Crystals of two elements: mean nearest-neighbour distance and formation energy

What follows is a table of 16 crystals of two elements. For each, the mean nearest-neighbour distance and formation energy come from calculations with MACE-MPA-0, carried out in MACE.

| crystal | structure | mean nearest-neighbour distance (Å) | formation energy (eV/atom) |
|---|---|---|---|
| AlCo | P2_13 | 2.40 | -0.441 |
| Nb6C5 | C2/m | 2.15 | -0.612 |
| AlCo | Imma | 2.46 | -0.266 |
| Co2Ag3 | R-3m | 2.76 | 0.383 |
| NbAs2 | C2/m | 2.61 | -0.547 |
| HfFe | WC type | 2.67 | 0.184 |
| CoCu | R-3m | 2.50 | 0.135 |
| Ta3Se4 | C2/m | 2.62 | -0.652 |
| Ni2Au | Immm | 2.54 | 0.113 |
| LiS | P6_3/mmc | 2.37 | -0.921 |
| Sb2O3 | P4_2/mcm | 2.29 | -1.216 |
| CrN | P6_3mc | 2.01 | -0.499 |
| AuW3 | Fm-3m | 2.79 | 0.549 |
| Li2Si | R-3m | 2.50 | -0.221 |
| SnO2 | P4_2/nmc | 2.05 | -1.673 |
| CoCu5 | P-3m1 | 2.55 | 0.052 |

The mean nearest-neighbour distance and the formation energy are broadly linked, in that crystals with a larger mean nearest-neighbour distance mostly show a higher formation energy. One exception is Ta3Se4. Its mean nearest-neighbour distance of 2.62 Å is larger than the 2.46 Å of AlCo (Imma), but its formation energy, at -0.652 eV/atom, is lower than that of AlCo (Imma), at -0.266 eV/atom. LiS and CrN also go against the trend. Although LiS has the larger mean nearest-neighbour distance of the two (2.37 Å versus 2.01 Å), the formation energy of LiS is lower: -0.921 eV/atom, compared with -0.499 eV/atom for CrN. The highest formation energy belongs to AuW3 (0.549 eV/atom), while SnO2 has the lowest (-1.673 eV/atom).